The density of states near the Fermi level and net spin moment per atom of 16 sheets that contain vanadium follow. They were calculated with GPAW 26.7.0, using PBE.

```
crystal    DOS within 0.2 eV of the Fermi level (states/eV per atom)  net moment per atom (μB)
VW2SeS5                                                         0.35                      0.06
ScVTe10                                                         0.38                      0.07
V3GeSe8                                                         0.65                      0.07
VW2Se3S3                                                        0.33                      0.08
VPt2Se6                                                         0.57                      0.11
ZrTiVS6                                                         0.53                      0.11
Hf2VSe2S4                                                       0.49                      0.12
Zr2VSe6                                                         0.56                      0.13
VMoTe2Se2                                                       0.53                      0.16
HfVSe3S                                                         0.45                      0.19
V2SnS6                                                          0.70                      0.22
V2Se3S                                                          0.47                      0.23
VAsBr                                                           1.01                      0.33
VAsI                                                            1.45                      0.33
V2SbPSe6                                                        0.80                      0.40
VSiSnC                                                          0.77                      0.58
```

As a rule, the density of states near the Fermi level is higher where the net spin moment per atom is larger. The rule is not strict. Compare HfVSe3S and V3GeSe8. The net spin moment per atom of HfVSe3S is larger: 0.19 μB against 0.07 μB. But its density of states near the Fermi level is lower: 0.45 states/eV per atom against 0.65 states/eV per atom.